Calculations with SCAN in VASP 6.6.1 supply the minimum direct gaps of the 8 crystals that contain calcium gathered in the following table. All structures had first been relaxed with r2SCAN. Mean atomic masses are taken from the formula rather than from the calculations.

| crystal | mean atomic mass (u) | minimum direct gap (eV) |
|---|---|---|
| BaCaW2O8 (I-4) | 56.09 | 4.8 |
| BaCaTi2O6 (Amm2) | 36.91 | 2.8 |
| CaZn2O3 (I4/mmm) | 36.47 | 2.4 |
| SrCaOsH6 (F-43m) | 36.00 | 3.0 |
| CaZnO2 (I4_1/amd) | 34.36 | 3.6 |
| CaMoO4 (I4_1/a) | 33.34 | 3.7 |
| CaC2 (I4/mmm) | 21.37 | 2.7 |
| CaCO3 (Ama2) | 20.02 | 5.6 |

Across these crystals, the mean atomic mass does not follow the minimum direct gap in any evident way. At the top of the range in minimum direct gap stands CaCO3 with 5.6 eV, while CaZn2O3, with 2.4 eV, sits at the bottom.